In this example we computed the change in volume per atom and substitution energy of 11 point defects in crystals that contain gold. Every calculation used PBEsol and was run in the unnamed plane-wave code.

| crystal | crystal structure | defect | change in volume (%) | substitution energy (eV) |
|---|---|---|---|---|
| ThAl2Au2 | P4/nmm | Cd-doped, cell of 30 atoms | 0.80 | 1.6 |
| Sc2Au2GeSn | P-4m2 | Mg-doped, cell of 24 atoms | 0.08 | 1.3 |
| Au2PdSn3 | R-3c | Ni-doped, cell of 24 atoms | −1.09 | 0.7 |
| ThAu | Cmcm | Ba-doped, cell of 24 atoms | 1.67 | 0.7 |
| In3Au4Sn3 | P3m1 | Cu-doped, cell of 30 atoms | −1.29 | 0.6 |
| LaNiAuSn2 | Cmme | Bi-doped, cell of 30 atoms | 0.81 | 0.5 |
| Ba3Zn2Au2P4 | P-3m1 | Hg-doped, cell of 44 atoms | 0.67 | 0.5 |
| AuSn2 | Pbca | Sb-doped, cell of 24 atoms | 0.16 | 0.2 |
| CaAu2Ge2 | I4/mmm | As-doped, cell of 25 atoms | 0.30 | 0.1 |
| NbAu3Te4 | P-43m | Se-doped, cell of 32 atoms | −0.57 | −0.2 |
| Ag6Au7 | R-3m | Cd-doped, cell of 52 atoms | 0.29 | −0.4 |

We also compared the substitution energy with the change in volume per atom, but in this table the two showed no clear relation. The largest change in volume per atom in the table belonged to Ba-doped ThAu, with 1.67 %, and the smallest to Cu-doped In3Au4Sn3, with −1.29 %. We split the table into two groups. The 5 crystals that contain tin had a mean change in volume per atom of −0.27 %, and the rest had a mean of 0.53 %.

Each defect was neutral, and each defect energy was taken relative to the pure elements with which atoms were exchanged.